**Table of minimum direct gaps for crystals that contain oxygen**

Below are the minimum direct gaps of 12 crystals that contain oxygen. They were calculated with r2SCAN. The program was VASP. The structures used here were not relaxed with the same method. Their relaxation had been done with PBE. Unlike the other columns, the mean atomic mass does not come from the calculations. It is read off the formula.

```
crystal,minimum direct gap (eV),mean atomic mass (u)
Bi4TeSeO4 (C2/m),0.4,111
WPbO4 (P2_1/c),2.9,76
ZrHf3O8 (P-4m2),4.9,63
CsZr2BiO6 (P4/mmm),2.9,62
SnO2 (P4_2/nmc),1.4,50
BaTiO3 (P4mm),2.7,47
BaSrZrTiO6 (Pmmm),2.8,46
KLaZr2O6 (Imm2),4.2,46
YAl2BiO6 (R32),3.1,45
GeO2 (rutile),1.9,35
MoTeSO9 (Amm2),0.4,33
SiO2 (P4_12_12),6.1,20
```

In this table, the minimum direct gap and the mean atomic mass show no clear relation.